### Survey of minimum direct gap and effective electron mass across crystals of three elements

For each of 9 crystals of three elements, the minimum direct gap and effective electron mass given in the table were obtained from MVS calculations carried out with VASP. All structures were first relaxed using r2SCAN, and the present calculations were performed on these relaxed structures.

<table>
<tr><th>crystal</th><th>structure</th><th>minimum direct gap (eV)</th><th>electron mass (mₑ)</th></tr>
<tr><td>GaAuS2</td><td>I-42d</td><td>1.12</td><td>0.16</td></tr>
<tr><td>NbRhPb</td><td>half-Heusler</td><td>1.03</td><td>0.20</td></tr>
<tr><td>NbRhGe</td><td>half-Heusler</td><td>1.25</td><td>0.22</td></tr>
<tr><td>Mg2TeSe</td><td>R-3m</td><td>2.44</td><td>0.28</td></tr>
<tr><td>MgCdO2</td><td>I-42d</td><td>1.94</td><td>0.29</td></tr>
<tr><td>AlInO3</td><td>R3c</td><td>3.55</td><td>0.32</td></tr>
<tr><td>NaGaS2</td><td>I-42d</td><td>3.96</td><td>0.33</td></tr>
<tr><td>ZrSi3C4</td><td>Amm2</td><td>2.05</td><td>0.42</td></tr>
<tr><td>ScInN2</td><td>I4_1/amd</td><td>2.47</td><td>0.58</td></tr>
</table>

Among the crystals in the table, ScInN2 has the largest effective electron mass, at 0.58 mₑ, and GaAuS2 has the smallest effective electron mass, at 0.16 mₑ. Crystals with a larger minimum direct gap tend to have a larger effective electron mass as well, although the trend is not without exceptions. AlInO3 and ZrSi3C4 go against this tendency. AlInO3 has the larger minimum direct gap of the two (3.55 eV against 2.05 eV). Yet its effective electron mass is smaller: 0.32 mₑ against 0.42 mₑ.